Density of states near the Fermi level and maximum atomic spin moment of films with (001) faces that contain iron

The density of states near the Fermi level and maximum atomic spin moment given below were computed for 10 films with (001) faces that contain iron at the PBEsol level, with FLEUR MaX-R8.1 used for all runs. All structures were relaxed with PBE before these calculations were carried out.

```
crystal        crystal structure                     film  DOS within 0.2 eV of the Fermi level (states/eV per atom)  max. spin moment of an atom (μB)
Fe(001)                      bcc                   14.2 Å                                                       1.17                             2.943
FeNiCu3(001)                   –  11 Å, Fe at the surface                                                       0.74                             2.896
Fe2Ni2Pt(001)                  –  13 Å, Pt at the surface                                                       0.95                             2.845
Fe2Ni(001)                I4/mmm                   11.1 Å                                                       0.97                             2.828
Ti2Fe3(001)                    –   7 Å, Ti at the surface                                                       1.20                             2.768
Fe2Co3(001)               I4/mmm                    7.1 Å                                                       0.73                             2.653
Fe5Co2(001)                    –  10 Å, Co at the surface                                                       1.00                             2.535
Fe5Ru2(001)                    –  10 Å, Ru at the surface                                                       1.00                             2.508
Nb5Fe2(001)                    –  12 Å, Fe at the surface                                                       1.45                             2.237
FeWMo(001)                     –   13 Å, W at the surface                                                       0.87                             2.128
```

In terms of density of states near the Fermi level, Nb5Fe2(001) comes out on top with 1.45 states/eV per atom, and Fe2Co3(001) at the bottom with 0.73 states/eV per atom. In this set of crystals, maximum atomic spin moment and density of states near the Fermi level do not appear to be related in any clear way.